The following table gives volume per atom and density for 14 crystals of two elements. These are calculated values, obtained with VASP at the RPBE+D3(BJ) level. The mean atomic mass column comes from the formula alone and involves no calculation.

| crystal | volume per atom (Å³) | density (g/cm³) | mean atomic mass (u) |
|---|---|---|---|
| InAs (zinc blende) | 25.8 | 6.1 | 94.87 |
| ScF3 (ReO3 type) | 16.7 | 2.5 | 25.49 |
| BAs (Pmmm) | 13.7 | 5.2 | 42.87 |
| Hf2N (P-6m2) | 13.5 | 15.2 | 123.66 |
| CdO (rock salt) | 12.2 | 8.8 | 64.20 |
| CaO (rock salt) | 12.1 | 3.9 | 28.04 |
| HfO2 (rutile) | 12.0 | 9.7 | 70.16 |
| Ta2N (CdI2 type) | 11.9 | 17.4 | 125.30 |
| MoSi2 (I4/mmm) | 11.6 | 7.2 | 50.71 |
| AlNi (CsCl type) | 10.4 | 6.9 | 42.84 |
| HfO2 (P4_2/nmc) | 10.2 | 11.4 | 70.16 |
| MnO (WC type) | 10.2 | 5.8 | 35.47 |
| ZrB2 (P6/mmm) | 9.1 | 6.9 | 37.61 |
| TiB2 (P6/mmm) | 7.5 | 5.1 | 23.16 |

On the whole, crystals with a higher mean atomic mass also have a higher density. InAs and CdO are an exception: the mean atomic mass of InAs is higher (94.87 u against 64.20 u), but its density of 6.1 g/cm³ is lower than that of CdO (8.8 g/cm³). For InAs, the volume per atom is 25.8 Å³, against 12.2 Å³ for CdO. That is why InAs is the less dense crystal, even though its atoms are heavier. BAs and ZrB2 are a further exception: BAs has the higher mean atomic mass (42.87 u against 37.61 u), yet its density, at 5.2 g/cm³, is lower than that of ZrB2 at 6.9 g/cm³. BAs is the less dense of the two despite its heavier atoms, because they take up more room: 13.7 Å³ per atom against 9.1 Å³ for ZrB2. For the 3 entries that contain hafnium, the mean density is 12.1 g/cm³. The remaining entries have a mean of 6.9 g/cm³. The highest density belongs to Ta2N (17.4 g/cm³) and the lowest to ScF3 (2.5 g/cm³).